Formation energy and density of states near the Fermi level in a set of crystals of three elements

For 10 crystals of three elements, I computed the formation energy and density of states near the Fermi level with GPAW at the r2SCAN level, and the results are collected in the following table. The column of mean atomic masses is derived from the formulas alone.

| crystal | structure | formation energy (eV/atom) | mean atomic mass (u) | DOS within 0.2 eV of the Fermi level (states/eV per atom) |
|---|---|---|---|---|
| Pt3W2Ge | Cm | -0.06 | 170.9 | 0.55 |
| ZrHfC2 | Pmmn | -1.10 | 73.4 | 0.12 |
| HfTa2C3 | I4/mmm | -0.88 | 96.1 | 0.28 |
| HfNbC2 | P4/mmm | -0.92 | 73.9 | 0.28 |
| NiPtW2 | Pmm2 | -0.05 | 155.4 | 0.66 |
| BaBiO3 | Fm-3m | -1.96 | 78.9 | 0.05 |
| PdPtSi | Amm2 | -0.66 | 109.9 | 0.20 |
| CrTeO6 | P4/mmm | -0.99 | 34.4 | 0.22 |
| Mn2Pd5Pt | P4/mmm | -0.38 | 104.6 | 0.82 |
| Rb2TaBr6 | Fm-3m | -1.62 | 92.4 | 1.04 |

Among these crystals, the formation energy reaches its maximum of -0.05 eV/atom for NiPtW2 and its minimum of -1.96 eV/atom for BaBiO3. As a tendency, the formation energy and the mean atomic mass rise together: the crystals whose formation energy is higher are mostly those whose mean atomic mass is higher. Compared with BaBiO3, CrTeO6 has a higher formation energy, -0.99 eV/atom against -1.96 eV/atom. Its mean atomic mass, however, is lower: 34.4 u for CrTeO6 and 78.9 u for BaBiO3. Averaged over the 4 crystals that contain platinum, the formation energy is -0.29 eV/atom. For the rest of the table, the mean is -1.25 eV/atom.